For 8 crystals of space group P-6m2 that contain tellurium, lattice parameter c, density and mean nearest-neighbour distance were computed with SIESTA 5.4.2 at the vdW-DF-cx level and are collected below. The formula alone determines the mean atomic mass listed in the table.

```
crystal     c (Å)  density (g/cm³)  mean atomic mass (u)  mean nearest-neighbour distance (Å)
WSnTe4      14.81             8.15                135.49                                2.947
NbMoTe2Se2  13.55             7.14                100.33                                2.689
WMoTe4      13.90             8.71                131.70                                2.741
HfMoTe2S2   13.82             7.50                 98.96                                2.696
TaMoTe2S2   13.43             7.66                 99.37                                2.632
GaInTe2     17.22             5.53                109.94                                2.706
TiMoTe2S2   13.39             5.98                 77.19                                2.612
ZrMoTe2S2   13.88             6.33                 84.42                                2.706
```

Crystals with a larger mean nearest-neighbour distance tend to have a larger lattice parameter c as well. An exception is WMoTe4, whose mean nearest-neighbour distance of 2.741 Å exceeds that of GaInTe2 (2.706 Å), yet whose lattice parameter c (13.90 Å) is smaller than that of GaInTe2 (17.22 Å).

No monotonic trend in lattice parameter c appears in TiMoTe2S2 13.39 Å, ZrMoTe2S2 13.88 Å, HfMoTe2S2 13.82 Å. A mean lattice parameter c of 13.63 Å is found for the 4 crystals that contain sulfur. The remaining crystals average 14.87 Å. Whether each of these crystals can be synthesised is not settled by such calculations. Some of them exist only on paper.